Electron affinity and minimum direct gap of films that contain zinc

The table below lists the electron affinity and minimum direct gap of 9 films that contain zinc, all calculated with r2SCAN in VASP 6.6.1.

| crystal | crystal structure | film | electron affinity (eV) | minimum direct gap (eV) |
|---|---|---|---|---|
| ZnSe(10-10) | wurtzite | 7.0 Å | 3.6 | 2.37 |
| ZnPbS2(11-20) | R3m | 3.9 Å | 3.1 | 2.27 |
| MgZnO2(010) | Pmc2_1 | 11.2 Å | 3.0 | 2.19 |
| ZnAlSbTe(11-20) | R3m | 8.7 Å | 3.7 | 1.98 |
| ZnCd2Te2Se(010) | Imm2 | 4.4 Å | 3.6 | 1.88 |
| Mg2ZnHgO4(010) | Amm2 | 15.9 Å | 5.0 | 0.85 |
| La2ZnNiO6(11-20) | R-3 | 8.2 Å | 5.6 | 0.80 |
| ZnSnAs2(110) | I-42d | 6.2 Å | 4.9 | 0.69 |
| ZnMoN2(11-20) | P6_3/mmc | 4.3 Å | 4.1 | 0.49 |

A larger minimum direct gap generally goes along with a smaller electron affinity in this set. Among the departures from this tendency is ZnSe(10-10). Its minimum direct gap of 2.37 eV exceeds the 2.19 eV of MgZnO2(010), whereas its electron affinity (3.6 eV) is larger than the 3.0 eV found for MgZnO2(010). The minimum direct gap ranges from 0.49 eV for ZnMoN2(11-20) to 2.37 eV for ZnSe(10-10).